In this section we compare 7 films that contain tungsten. With LDA in VASP 6.6.1, we calculate their mean nearest-neighbour distance and density of states near the Fermi level, which the table lists.

| crystal | crystal structure | film | mean nearest-neighbour distance (Å) | DOS within 0.2 eV of the Fermi level (states/eV per atom) |
|---|---|---|---|---|
| WP2(010) | Cmc2_1 | 16.6 Å | 2.27 | 0.3 |
| WMoN2(100) | Pnnm | 7.3 Å | 2.09 | 0.4 |
| WP(100) | – | 11 Å, P at the surface | 2.43 | 0.5 |
| IrWO4(010) | Cmmm | 6.6 Å | 1.96 | 0.8 |
| Ta2W3MoSi3(010) | – | 9 Å, Mo at the surface | 2.50 | 0.8 |
| W2Mo(10-10) | P-3m1 | 7.7 Å | 2.56 | 0.9 |
| NbW(100) | Cmmm | 6.4 Å | 2.63 | 1.8 |

Of all the crystals here, NbW(100) shows the highest density of states near the Fermi level, at 1.8 states/eV per atom, while WP2(010) shows the lowest density of states near the Fermi level, at 0.3 states/eV per atom. Crystals with a larger mean nearest-neighbour distance tend to have a higher density of states near the Fermi level as well. Compared with IrWO4(010), WP2(010) goes against the trend. It has a larger mean nearest-neighbour distance, 2.27 Å instead of 1.96 Å, and still its density of states near the Fermi level of 0.3 states/eV per atom is lower than the 0.8 states/eV per atom of IrWO4(010).